Crystals of space group Pm that contain lead: calculated lattice parameter c and band gap

The table below lists the lattice parameter c and band gap of 8 crystals of space group Pm that contain lead, calculated with PBE in SIESTA. The mean atomic mass is not a calculated result. It follows directly from the formula.

```
crystal,c (Å),band gap (eV),mean atomic mass (u)
SrPbS2O6,6.49,3.659,45.49
BaZr2PbO6,6.00,3.372,62.30
ZrTi2Pb3O9,9.06,2.157,63.50
HfTi2Pb3O9,9.03,2.156,69.32
Si5Sn2Pb,8.42,0.000,73.13
Zn3PbTeSe2S,7.73,1.311,90.12
Zn2SnPb,5.69,0.000,114.17
HgPb3SeS3,8.89,0.517,124.67
```

Sorting by lattice parameter c does not bring the band gaps into any recognisable pattern. Lattice parameter c ranges from 5.69 Å for Zn2SnPb up to 9.06 Å for ZrTi2Pb3O9.

Calculations of this kind do not show whether all of these crystals can be made, and some exist only on paper.